For 9 films that contain tantalum, the density of states near the Fermi level and work function were computed at the r2SCAN level with GPAW 26.7.0. The table gives the results. Before these calculations, all structures were relaxed with a different method, PBEsol.

| crystal | crystal structure | film | DOS within 0.2 eV of the Fermi level (states/eV per atom) | work function (eV) |
|---|---|---|---|---|
| Hf2Ta3C5(001) | – | 11 Å, Hf at the surface | 0.29 | 3.012 |
| TaNb(100) | – | 10 Å, Nb at the surface | 0.81 | 3.631 |
| Ta2Nb4C3(10-10) | – | 8 Å, Ta at the surface | 0.82 | 3.680 |
| Ta4W(100) | – | 7 Å, Ta at the surface | 0.87 | 4.038 |
| Ta3VW(100) | – | 7 Å, V at the surface | 1.07 | 4.077 |
| TaAlCo2(110) | P4/mmm | 3.9 Å | 0.97 | 4.424 |
| TiTaAl2(110) | Pmmm | 9.3 Å | 0.80 | 4.562 |
| ScTaGe4(110) | F222 | 6.6 Å | 0.41 | 4.600 |
| TaP4(101) | P4/mmm | 8.1 Å | 0.52 | 4.688 |

In these data, the density of states near the Fermi level does not follow the work function in any clear way. The work function spans from 3.012 eV for Hf2Ta3C5(001) to 4.688 eV for TaP4(101). For TiTaAl2(110) the work function is 4.562 eV and the density of states near the Fermi level 0.80 states/eV per atom. For ScTaGe4(110) the values are 4.600 eV and 0.41 states/eV per atom, close in the first and clearly different in the second.